We look at the shear modulus, lattice parameter c and volume per atom of 7 crystals with the rutile structure. The numbers are calculated, not measured. The method is CHGNet 0.3.0, and the program is the chgnet package. The mean atomic mass is not a calculated result. It follows directly from the formula.

| crystal | shear modulus (GPa) | mean atomic mass (u) | c (Å) | volume per atom (Å³) |
|---|---|---|---|---|
| SiO2 | 147.55 | 20.03 | 2.70 | 8.038 |
| GeO2 | 99.20 | 34.88 | 2.91 | 9.740 |
| TiO2 | 91.07 | 26.62 | 2.97 | 10.693 |
| HfO2 | 84.34 | 70.16 | 3.22 | 12.721 |
| SnO2 | 55.27 | 50.24 | 3.23 | 12.594 |
| MnF2 | 23.63 | 30.98 | 3.34 | 13.729 |
| FeF2 | 18.15 | 31.28 | 3.37 | 12.825 |

The order by shear modulus is the exact reverse of the order by lattice parameter c. There is no exception. Down one group, in the series SiO2 147.55 GPa, GeO2 99.20 GPa, SnO2 55.27 GPa, the shear modulus decreases steadily.